Mean nearest-neighbour distance, surface energy and electron affinity across films with (11-20) faces

For 8 films with (11-20) faces, the table gives the mean nearest-neighbour distance, surface energy and electron affinity as calculated with PBEsol in Quantum ESPRESSO 7.5.

\begin{tabular}{lrrrrr}
\hline
crystal & crystal structure & film & mean nearest-neighbour distance (Å) & surface energy (J/m²) & electron affinity (eV) \\
\hline
CaCd2P2(11-20) & P-3m1 & 6.4 Å & 2.636 & 0.881 & 4.05 \\
CdHgS2(11-20) & R3m & 4.1 Å & 2.449 & 0.271 & 4.14 \\
AlP(11-20) & wurtzite & 3.9 Å & 2.297 & 0.798 & 3.87 \\
ZnBe3Se2S2(11-20) & R3m & 3.6 Å & 2.085 & 0.364 & 2.81 \\
MgZnO2(11-20) & R-3m & 7.5 Å & 2.034 & 1.905 & 3.77 \\
ScGaN2(11-20) & P3m1 & 6.7 Å & 1.927 & 1.465 & 2.47 \\
ZnSiN2(11-20) & P3m1 & 4.6 Å & 1.751 & 1.486 & 4.45 \\
MgO2(11-20) & R-3m & 4.8 Å & 1.652 & 1.558 & 2.23 \\
\hline
\end{tabular}

The highest surface energy belongs to MgZnO2(11-20), with 1.905 J/m². At the other end, the surface energy of CdHgS2(11-20) is lowest, with 0.271 J/m². In most cases, the crystal with the larger mean nearest-neighbour distance has the lower surface energy. CaCd2P2(11-20) departs from this trend: its mean nearest-neighbour distance is larger than that of ZnBe3Se2S2(11-20) (2.636 Å against 2.085 Å), yet its surface energy is higher (0.881 J/m² against 0.364 J/m²).